Calculated maximum zone-centre phonon frequency without LO shift and Young's modulus for crystals that contain phosphorus

In this exercise we look at 16 crystals that contain phosphorus. Their maximum zone-centre phonon frequency without LO shift and Young's modulus were calculated with SevenNet-0, using SevenNet 0.13.0, and are listed in the table.

| crystal | structure | max. phonon at Γ, no LO shift (cm⁻¹) | Young's modulus (GPa) |
|---|---|---|---|
| In2PTe | R-3m | 119.00 | 58 |
| CaIn2SbP | P6_3mc | 204.50 | 37 |
| Zn6As3P | R-3m | 259.70 | 42 |
| In4SbP3 | Amm2 | 283.57 | 46 |
| In5As2P3 | I-4m2 | 300.88 | 64 |
| Al2In4Sb5P | P3m1 | 309.10 | 34 |
| Mg6As3P | R-3m | 317.19 | 76 |
| Ga5SbP4 | I-4m2 | 321.62 | 66 |
| Al3SbAsP | Cm | 376.74 | 74 |
| AlGaInP3 | P3m1 | 384.88 | 77 |
| Hf2Co12P7 | P-6 | 401.69 | 161 |
| LaCrPO | P4/nmm | 413.63 | 88 |
| Al7As2P3N2 | Cm | 529.04 | 92 |
| Hf2PC | R3m | 534.05 | 65 |
| AlMo4P2C | P-3m1 | 585.53 | 135 |
| GaBP2 | P3m1 | 599.95 | 111 |

- A higher Young's modulus mostly goes with a higher maximum zone-centre phonon frequency without LO shift in this table.
- In2PTe goes against this tendency. Its Young's modulus is higher than that of Al2In4Sb5P (58 GPa against 34 GPa), yet its maximum zone-centre phonon frequency without LO shift, 119.00 cm⁻¹, is lower than the 309.10 cm⁻¹ of Al2In4Sb5P.
- Another case to look at is AlGaInP3 compared with Hf2PC. Although AlGaInP3 has the higher Young's modulus of the two, at 77 GPa against 65 GPa, its maximum zone-centre phonon frequency without LO shift is lower: 384.88 cm⁻¹ for AlGaInP3, 534.05 cm⁻¹ for Hf2PC.
- Although In5As2P3 and Hf2PC match closely in Young's modulus, at 64 GPa and 65 GPa, their maximum zone-centre phonon frequency without LO shift is clearly different, 300.88 cm⁻¹ against 534.05 cm⁻¹.